Band gaps for a set of crystals that contain oxygen

This table gathers calculated values of band gaps for 9 crystals that contain oxygen. The calculations used G0W0@PBEsol and were run in VASP 6.6.1. All structures had been relaxed with PBE before these calculations. The mean atomic mass is not a calculated result but follows directly from the formula.

```
crystal            band gap (eV)  mean atomic mass (u)
Si3SnO8 (C2/m)             5.326                  27.6
LaScO3 (P3m1)              5.383                  46.4
MgZnO2 (Cmmm)              3.709                  30.4
BaTiO3 (R3m)               4.313                  46.6
GeO2 (P3_121)              5.716                  34.9
NaLi7O4 (P-43m)            6.729                  11.3
HfO2 (P4_2/nmc)            6.147                  70.2
Sr2TiSnO6 (Fm-3m)          4.809                  43.8
SnSiO4 (Pmn2_1)            3.573                  35.1
```

NaLi7O4 shows the largest band gap in the table, at 6.729 eV, while SnSiO4 shows the smallest, at 3.573 eV. In this table, the band gap and the mean atomic mass show no clear relation.